## Computed ionisation energy, band gap and electron affinity for selected films that contain selenium

In the table, 10 films that contain selenium appear with their ionisation energy, band gap and electron affinity. Each value was calculated with PW91 in SIESTA 5.4.2. The calculations started from structures that had been relaxed with PBEsol.

```
crystal            crystal structure    film  ionisation energy (eV)  band gap (eV)  electron affinity (eV)
Pb5TeSeS3(11-20)                 R3m   8.6 Å                   4.554           1.18                   3.376
Cd5SeS4(11-20)                   R3m   4.2 Å                   5.833           2.33                   3.507
Pb5Te2Se2S(11-20)                R3m   6.6 Å                   4.463           0.56                   3.899
Ca2Ge2Te3Se3(010)                 Cm   4.8 Å                   4.945           1.31                   3.632
AlInSe3(11-20)                   R3c  10.0 Å                   5.733           0.88                   4.856
GaCuSe2(110)                   I-42d   4.0 Å                   5.516           1.98                   3.535
Sn2SeS3(110)                    Imm2  15.7 Å                   5.722           0.52                   5.207
LiAsSe2(010)                      Cc  10.8 Å                   5.141           0.83                   4.314
CsRbSe(100)                   P4/nmm   8.6 Å                   2.733           1.70                   1.037
HgCdSe2(11-20)                  P3m1   6.5 Å                   5.592           1.66                   3.929
```

On the whole, the electron affinity was smaller where the band gap was larger. For Cd5SeS4(11-20) compared with CsRbSe(100), the tendency was reversed. The band gap was 2.33 eV against 1.70 eV, while the electron affinity was 3.507 eV against 1.037 eV, so Cd5SeS4(11-20) had the larger band gap and still the larger electron affinity. The largest electron affinity in the table belonged to Sn2SeS3(110), at 5.207 eV, while CsRbSe(100) had the smallest electron affinity, at 1.037 eV.